Below are maximum gap near the Fermi level and substitution energy of 12 point defects in crystals that contain oxygen. All values were calculated with PBE in VASP.

```
crystal	crystal structure	defect	max. gap near the Fermi level (eV)	substitution energy (eV)
TiFeO3	R3c	Ni-doped, cell of 40 atoms	0.62	0.5
AlInCdO4	Imma	Tl-doped, cell of 28 atoms	0.68	1.5
Mg2ZnCdO4	Cm	La-doped, cell of 32 atoms	0.97	-0.7
Sr2ZrTiO6	I4/m	Ni-doped, cell of 40 atoms	1.13	8.0
Mg4CdO5	I4/m	Cu-doped, cell of 40 atoms	1.34	0.8
BaTiO3	Amm2	F-doped, cell of 30 atoms	2.01	-0.3
Mg2SiGeO6	R3	Bi-doped, cell of 40 atoms	2.18	4.0
TiO2	Pbca	Zr-doped, cell of 48 atoms	2.42	-0.9
Al3InO6	R3	Zr-doped, cell of 40 atoms	3.13	1.0
Li2TaNbO6	R3	Mg-doped, cell of 40 atoms	3.26	0.2
Y2O3	P-3m1	Sc-doped, cell of 45 atoms	4.10	0.4
SiO2	P3_121	B-doped, cell of 27 atoms	5.45	4.2
```

Maximum gap near the Fermi level and substitution energy are not clearly related here. The substitution energy of Ni-doped Sr2ZrTiO6, 8.0 eV, is the highest in the table. That of Zr-doped TiO2, -0.9 eV, is the lowest. The defects are neutral. Their energies are for atoms exchanged with the pure elements.